## Computed shortest interatomic distance and volume per atom of some crystals that contain cadmium

For 6 crystals that contain cadmium, the following table gives the shortest interatomic distance and volume per atom. All values were calculated with LDA, using the unnamed plane-wave code.

| crystal | shortest distance (Å) | volume per atom (Å³) |
|---|---|---|
| CdGeAs2 (chalcopyrite) | 2.426 | 24.21 |
| CdTe (zinc blende) | 2.775 | 32.91 |
| CdSe (zinc blende) | 2.601 | 27.10 |
| CdS (wurtzite) | 2.491 | 23.85 |
| CdSe (wurtzite) | 2.600 | 27.11 |
| CdS (zinc blende) | 2.493 | 23.85 |

As a rule, though not always, the crystals whose volume per atom is larger are also those whose shortest interatomic distance is larger. An exception is CdGeAs2: its volume per atom is larger than that of CdS (zinc blende) (24.21 Å³ against 23.85 Å³), yet its shortest interatomic distance is smaller (2.426 Å against 2.493 Å). Among the crystals listed, 3 have the zinc-blende structure. Their volume per atom averages 27.95 Å³, compared with 25.06 Å³ for the others.